# Calculated values of bulk modulus, Young's modulus, Poisson's ratio and volume per atom for crystals that contain sulfur

Here I collect 7 crystals that contain sulfur and give their bulk modulus, Young's modulus, Poisson's ratio and volume per atom, each calculated with PBEsol using VASP.

| crystal | structure | bulk modulus (GPa) | Young's modulus (GPa) | Poisson's ratio | volume per atom (Å³) |
|---|---|---|---|---|---|
| RbLiS | P6_3/mmc | 28.1 | 47.23 | 0.2195 | 24.378 |
| NbCu3SeS3 | R3m | 44.3 | 68.26 | 0.2434 | 20.404 |
| Zn6TeSe3S2 | P3m1 | 65.6 | 76.39 | 0.3060 | 22.210 |
| ScPbS2 | P4/mmm | 74.9 | 83.33 | 0.3146 | 21.623 |
| Mg3ZnS4 | P-43m | 63.0 | 56.60 | 0.3503 | 21.678 |
| Cd3Te2S | P3m1 | 45.7 | 39.69 | 0.3553 | 30.916 |
| Cd4Se3S | Cm | 54.0 | 41.63 | 0.3716 | 27.354 |

A higher Young's modulus usually goes with a smaller volume per atom here. The tendency does not hold for Zn6TeSe3S2 and NbCu3SeS3. The Young's modulus of Zn6TeSe3S2 is 76.39 GPa and that of NbCu3SeS3 is 68.26 GPa, but the volume per atom of Zn6TeSe3S2, 22.210 Å³, is larger than the 20.404 Å³ of NbCu3SeS3. The volume per atom ranges from 20.404 Å³ for NbCu3SeS3 to 30.916 Å³ for Cd3Te2S.